Calculated volume per atom and lattice parameter b for crystals of space group Cmmm that contain nickel

The table below lists the volume per atom and lattice parameter b of 7 crystals of space group Cmmm that contain nickel, all calculated with r2SCAN+rVV10 in the unnamed plane-wave code.

```
crystal	volume per atom (Å³)	b (Å)
In3CoNi2	16.75	9.188
In3Ni2Au	18.44	9.017
In3Ni2Ag	18.45	9.056
Al6CoNi3Ru2	12.11	12.353
In3Ni2Cu	17.16	8.884
Ba3Ni	47.55	13.665
BaNi3O4	14.32	10.805
```

Ba3Ni gave the largest lattice parameter b of all the crystals listed (13.665 Å), and In3Ni2Cu gave the smallest lattice parameter b (8.884 Å). Comparing the volume per atom with the lattice parameter b gave no clear pattern for the crystals in the table. Averaged over the 4 crystals that contain indium, the lattice parameter b was 9.036 Å. For the other crystals, the mean was 12.274 Å.